Notes on films with (100) faces: surface energy, work function and mean nearest-neighbour distance

Below are 8 films with (100) faces. For each, the surface energy, work function and mean nearest-neighbour distance were calculated with PBEsol, using GPAW.

| crystal | crystal structure | film | surface energy (J/m²) | work function (eV) | mean nearest-neighbour distance (Å) |
|---|---|---|---|---|---|
| CaGeBP(100) | P4/nmm | 6.0 Å | 0.83 | 4.098 | 2.212 |
| LaAl2Pd2(100) | P4/nmm | 8.8 Å | 1.32 | 3.917 | 2.595 |
| SrPtGe3(100) | I4mm | 6.7 Å | 0.88 | 3.973 | 2.627 |
| MoSiGe(100) | Pnma | 12.4 Å | 2.29 | 4.978 | 2.521 |
| VO2(100) | P4_2/mnm | 4.5 Å | 0.84 | 5.445 | 1.791 |
| LaRhSi3(100) | I4mm | 6.4 Å | 1.35 | 3.960 | 2.517 |
| BaAu2Sn2(100) | P4/nmm | 9.5 Å | 0.72 | 3.788 | 2.874 |
| TiNb(100) | Cmmm | 4.8 Å | 2.10 | 3.608 | 2.706 |

- The work function reaches its maximum for VO2(100) and its minimum for TiNb(100). The two values are 5.445 eV and 3.608 eV.
- An inverse trend is visible. Crystals with a larger work function mostly show a smaller mean nearest-neighbour distance.
- Not every pair follows this. SrPtGe3(100) has a work function of 3.973 eV, and LaAl2Pd2(100) one of 3.917 eV. The mean nearest-neighbour distance of SrPtGe3(100) is larger, however, at 2.627 Å compared with 2.595 Å.